The 11 films with (001) faces that contain fluorine in the table below were calculated with r2SCAN in VASP 6.6.1, and for each we give the minimum direct gap and surface energy.

```
crystal,crystal structure,film,minimum direct gap (eV),surface energy (J/m²)
MgF2(001),rutile,7.5 Å,6.9,1.2
ZnF2(001),rutile,4.7 Å,4.6,0.9
NaMgF3(001),Pnma,8.0 Å,6.8,0.8
PdF2(001),rutile,3.5 Å,0.2,0.6
CaZnF4(001),I4_1/a,8.2 Å,5.8,0.6
NaF(001),rock salt,11.4 Å,6.7,0.4
Cs3HF2(001),Immm,6.4 Å,3.6,0.3
Li2TiF6(001),P4_2/mnm,13.6 Å,5.2,0.3
PbF2(001),Pnma,15.3 Å,5.1,0.3
NaBF4(001),Cmcm,10.4 Å,9.2,0.2
NaBiF6(001),Fm-3m,8.6 Å,3.8,0.1
```

The minimum direct gap ranges from 0.2 eV for PdF2(001) to 9.2 eV for NaBF4(001). The minimum direct gap and the surface energy do not appear to be related in any systematic way here.